A table of single layers with their effective electron mass, minimum direct gap and effective hole mass

The following table gives the calculated effective electron mass, minimum direct gap and effective hole mass for each of 9 single layers. All values were obtained with LDA in FLEUR MaX-R8.1. The structures on which these results rest had been relaxed with r2SCAN beforehand.

<table>
<tr><th>crystal</th><th>electron mass (mₑ)</th><th>minimum direct gap (eV)</th><th>hole mass (mₑ)</th></tr>
<tr><td>HgCl2</td><td>0.635</td><td>2.32</td><td>1.341</td></tr>
<tr><td>SnO</td><td>0.532</td><td>2.77</td><td>1.103</td></tr>
<tr><td>ZrS2</td><td>0.502</td><td>1.58</td><td>0.249</td></tr>
<tr><td>CdI2</td><td>0.467</td><td>2.51</td><td>0.781</td></tr>
<tr><td>AlSe</td><td>0.454</td><td>2.53</td><td>2.440</td></tr>
<tr><td>HfS2</td><td>0.418</td><td>1.90</td><td>0.235</td></tr>
<tr><td>MgBr2</td><td>0.389</td><td>4.27</td><td>1.312</td></tr>
<tr><td>InSe</td><td>0.164</td><td>1.44</td><td>3.500</td></tr>
<tr><td>GaSe</td><td>0.143</td><td>1.93</td><td>2.675</td></tr>
</table>

No consistent connection between the effective electron mass and the minimum direct gap can be discerned in these data. The minimum direct gap is largest for MgBr2, which reaches 4.27 eV, and smallest for InSe, which has 1.44 eV.